# Lattice parameter a, minimum direct gap and density of crystals of space group Fm-3m that contain oxygen

The table below lists the lattice parameter a, minimum direct gap and density of 9 crystals of space group Fm-3m that contain oxygen, as calculated with r2SCAN in VASP. The mean atomic mass is not a result of the calculations but follows directly from the chemical formula.

| crystal | mean atomic mass (u) | a (Å) | minimum direct gap (eV) | density (g/cm³) |
|---|---|---|---|---|
| KHf2BiO6 | 70.11 | 8.19 | 1.378 | 8.5 |
| Ba2TaSbO6 | 67.34 | 8.51 | 2.021 | 7.3 |
| KLaSn2O6 | 51.14 | 8.11 | 2.270 | 6.4 |
| TaTlPb2O6 | 89.57 | 8.32 | 2.650 | 10.3 |
| ZrTiPb2O6 | 64.95 | 8.09 | 2.917 | 8.1 |
| Ca2ZrTiO6 | 31.52 | 7.97 | 2.969 | 4.1 |
| Ba2TaBiO6 | 76.06 | 8.61 | 2.988 | 7.9 |
| Sr2SbPO6 | 42.40 | 7.90 | 3.416 | 5.7 |
| Ba2TaGaO6 | 62.13 | 8.07 | 4.419 | 7.9 |

At the upper end of the range of lattice parameters a stands Ba2TaBiO6 with 8.61 Å, and at the lower end Sr2SbPO6 with 7.90 Å. A larger lattice parameter a is usually accompanied by a higher mean atomic mass in this table. Not every pair follows the trend. Ba2TaSbO6, whose lattice parameter a is larger than that of KHf2BiO6 (8.51 Å versus 8.19 Å), has a mean atomic mass of 67.34 u, which is lower than the 70.11 u found for KHf2BiO6. A mean lattice parameter a of 8.38 Å is found for the 4 entries that contain tantalum, against 8.05 Å for the rest of the table.